## Computed band gaps for crystals that contain chlorine

Using LDA in SIESTA, we calculated the band gaps of 11 crystals that contain chlorine, and the results are listed below. The structures used here had been relaxed beforehand with a different method, r2SCAN. Unlike the other columns, the mean atomic mass comes straight from the formula rather than from the calculations.

```
crystal      structure  band gap (eV)  mean atomic mass (u)
TiCl2         fluorite            0.5                  39.6
Cs2SnCl6         Fm-3m            2.4                  66.4
YH2Cl           P6/mmm            0.0                  31.6
K3PCl6           Fm-3m            2.9                  36.1
Tl2SnCl6         Fm-3m            2.1                  82.2
Ca4Cl5F3         P-43m            4.9                  32.9
CaBrCl            P2/m            4.5                  51.8
CsRbPdBr5Cl       Imm2            0.3                  84.4
CsMgCl3       P6_3/mmc            5.0                  52.7
Rb6Br5Cl          C2/m            3.9                  79.0
Mg4Cl5F3         P-43m            3.3                  27.6
```

In this table, band gap and mean atomic mass show no clear relation to each other. At the top end of the band gap range sits CsMgCl3 with 5.0 eV, and at the bottom end sits YH2Cl with 0.0 eV.